Calculations with r2SCAN in the unnamed code were carried out for 6 point defects in crystals that contain zirconium. The table gives the resulting density of states near the Fermi level, change in volume per atom and distance to the site's neighbours.

```
crystal   crystal structure                      defect  DOS within 0.4 eV of the Fermi level (states/eV per atom)  change in volume (%)  mean distance to neighbours (Å)
ZrHfV4                F-43m  Ti-doped, cell of 24 atoms                                                      1.925                 -0.92                            3.010
Zr3O                 P6_322  Se-doped, cell of 24 atoms                                                      0.645                  4.99                            2.569
ZrN               rock salt  Ca-doped, cell of 54 atoms                                                      0.293                  0.48                            2.362
ZrHfN2                P-6m2  Mo-doped, cell of 36 atoms                                                      0.264                 -1.04                            2.246
Zr4HfN4                I4/m  Ta-doped, cell of 36 atoms                                                      0.370                 -0.76                            2.226
Zr2Al4C5               R-3m   B-doped, cell of 33 atoms                                                      0.203                  1.38                            2.082
```

The density of states near the Fermi level ranges from 0.203 states/eV per atom for B-doped Zr2Al4C5 to 1.925 states/eV per atom for Ti-doped ZrHfV4. There is a general tendency for the density of states near the Fermi level to be higher in crystals whose distance to the site's neighbours is larger. Comparing Ca-doped ZrN with Ta-doped Zr4HfN4 gives a counterexample. The distance to the site's neighbours is larger for Ca-doped ZrN (2.362 Å against 2.226 Å), while the density of states near the Fermi level is lower (0.293 states/eV per atom against 0.370 states/eV per atom). Averaged over the 3 crystals that contain nitrogen, the density of states near the Fermi level is 0.309 states/eV per atom. For the others the average is 0.924 states/eV per atom.